The Fermi velocity, density of states near the Fermi level, volume per atom and density of crystals of space group P3m1

For this exercise, the Fermi velocity, density of states near the Fermi level, volume per atom and density of 9 crystals of space group P3m1 were calculated with PBE, using GPAW, and collected in the table below.

| crystal | mean Fermi velocity (×10⁵ m/s) | DOS within 0.2 eV of the Fermi level (states/eV per atom) | volume per atom (Å³) | density (g/cm³) |
|---|---|---|---|---|
| ZrSiGe2 | 2.02 | 0.41 | 25.118 | 4.373 |
| TiAlCo | 1.47 | 1.13 | 14.372 | 5.152 |
| SiSn2Pb | 4.21 | 0.23 | 33.356 | 5.883 |
| Ge3Pb | 4.15 | 0.19 | 28.286 | 6.239 |
| ScInBiN | 4.12 | 0.43 | 22.629 | 7.022 |
| CdGeBiN | 3.42 | 0.16 | 24.073 | 7.036 |
| TaVMo | 3.73 | 1.10 | 15.874 | 11.432 |
| VWC | 4.86 | 0.47 | 11.808 | 11.568 |
| CdAg2Au | 10.97 | 0.30 | 18.665 | 11.679 |

When the crystals were compared by Fermi velocity and by density, a higher Fermi velocity was mostly matched by a higher density. For SiSn2Pb compared with CdGeBiN, the tendency was reversed. The Fermi velocity was 4.21 ×10⁵ m/s against 3.42 ×10⁵ m/s, while the density was 5.883 g/cm³ against 7.036 g/cm³, so SiSn2Pb had the higher Fermi velocity and still the lower density.

Reading down the column, we found the highest density for CdAg2Au (11.679 g/cm³) and the lowest density for ZrSiGe2 (4.373 g/cm³). For the 3 entries that contain germanium, the mean density came to 5.883 g/cm³, whereas the other entries gave 8.789 g/cm³.